## Record of density, volume per atom and minimum direct gap for crystals that contain hydrogen

For 11 crystals that contain hydrogen, the density, volume per atom and minimum direct gap were calculated with PBE+D3 using CP2K. The results are tabulated below.

| crystal | density (g/cm³) | volume per atom (Å³) | minimum direct gap (eV) |
|---|---|---|---|
| CaGaGeH (P3m1) | 4.34 | 17.55 | 0.8 |
| CaGaSnH (P3m1) | 4.69 | 20.30 | 0.8 |
| CaGaSiH (P3m1) | 3.42 | 16.86 | 1.3 |
| Rb3HI2 (P4/mmm) | 2.86 | 49.47 | 3.3 |
| H4NF (P6_3mc) | 1.02 | 10.02 | 9.4 |
| Rb5PH2 (P4/mmm) | 2.48 | 38.47 | 0.4 |
| LiP2HO6 (R32) | 4.00 | 6.89 | 2.9 |
| Na3HI2 (P4/mmm) | 2.81 | 31.94 | 3.4 |
| K4HBr3 (P4/mmm) | 2.38 | 34.70 | 3.6 |
| LiHO (P4/nmm) | 1.57 | 8.43 | 4.2 |
| AsHO3 (R-3) | 4.60 | 8.95 | 2.3 |

Crystals with a higher density mostly had a smaller minimum direct gap. One case ran the other way: LiP2HO6, with the higher density (4.00 g/cm³ against 2.48 g/cm³ for Rb5PH2), had a minimum direct gap of 2.9 eV, larger than the 0.4 eV of Rb5PH2.